## Crystals that contain bromine and their calculated band gap, bulk modulus, shear modulus and Poisson's ratio

Calculations with PBEsol in VASP 6.6.1 supply the band gap, bulk modulus, shear modulus and Poisson's ratio of the 11 crystals that contain bromine shown below.

```
crystal           band gap (eV)  bulk modulus (GPa)  shear modulus (GPa)  Poisson's ratio
Li2BrCl (P4/mmm)           5.55                31.8                 21.1           0.2286
Rb4Br3Cl (Im-3m)           4.19                17.8                 10.2           0.2586
K3LiBr4 (Pm-3m)            3.97                17.1                  9.0           0.2770
PbBrF (P4/nmm)             2.47                48.0                 19.0           0.3252
Mg6P3BrCl2 (R32)           1.01                49.2                 16.9           0.3456
Mg6AsP2Br3 (R32)           0.68                45.2                 13.3           0.3657
RbAg3Br4 (Pm-3m)           0.67                35.5                 10.1           0.3697
PbBr2 (fluorite)           2.60                37.4                 10.4           0.3731
LiAg3Br4 (Pm-3m)           0.61                46.9                 11.8           0.3841
CsBr (P6_3/mmc)            4.16                 9.5                  2.3           0.3870
CuAgBr2 (P4/mmm)           0.00                58.5                 12.1           0.4029
```

As a rule, the band gap and the bulk modulus move in opposite directions in this table, although individual crystals may depart from this. The tendency does not hold for PbBrF and RbAg3Br4. With a band gap of 2.47 eV, PbBrF lies above RbAg3Br4 at 0.67 eV, yet the bulk modulus of PbBrF is higher, with 48.0 GPa against 35.5 GPa.

A mean band gap of 0.43 eV is found for the 3 crystals that contain silver, and one of 3.08 eV for all other crystals in the table. Of the crystals in the table, Li2BrCl has the largest band gap, at 5.55 eV, and CuAgBr2 the smallest, at 0.00 eV.